Computed distance to the site's neighbours, density of states near the Fermi level and change in volume per atom, point defects in crystals that contain silver

The table lists distance to the site's neighbours, density of states near the Fermi level and change in volume per atom for 12 point defects in crystals that contain silver, calculated with PBEsol in the unnamed plane-wave code.

\begin{tabular}{lrrrrr}
\hline
crystal & crystal structure & defect & mean distance to neighbours (Å) & DOS within 0.4 eV of the Fermi level (states/eV per atom) & change in volume (\%) \\
\hline
ScAgSn & P-62m & 16.7\% Pb & 3.193 & 0.558 & 4.5 \\
AlCd2AgTe4 & Pmm2 & I-doped, cell of 32 atoms & 3.049 & 0.089 & 1.4 \\
In2Ag9Sn & P2/m & Mg-doped, cell of 24 atoms & 2.953 & 0.293 & 0.6 \\
Zn3CdAg3Sn & Pmm2 & Sb-doped, cell of 32 atoms & 3.172 & 0.306 & 0.5 \\
LiAg2Sn & Heusler & Hf-doped, cell of 32 atoms & 2.802 & 0.290 & 0.5 \\
InAg3 & Cu3Au type & Mg-doped, cell of 32 atoms & 2.939 & 0.298 & 0.4 \\
TiAg & P4/nmm & Ta-doped, cell of 32 atoms & 2.859 & 0.621 & 0.2 \\
AgPt3 & Cu3Au type & 16.7\% Ga & 2.782 & 0.560 & -0.5 \\
Al4Ag3 & I4/mmm & Cu-doped, cell of 35 atoms & 2.836 & 0.304 & -0.9 \\
CsAgF3 & I4/mcm & Rb-doped, cell of 30 atoms & 3.084 & 0.246 & -1.0 \\
AgAu2Pt3 & C2 & 16.7\% Li & 2.794 & 0.635 & -1.2 \\
Ag2HgSnTe2Se2 & Fmm2 & Ga-doped, cell of 32 atoms & 2.537 & 0.241 & -1.8 \\
\hline
\end{tabular}

No clear link between the change in volume per atom and the density of states near the Fermi level is visible here. The density of states near the Fermi level is highest for AgAu2Pt3 with 16.7% Li and lowest for I-doped AlCd2AgTe4, at 0.635 states/eV per atom and 0.089 states/eV per atom.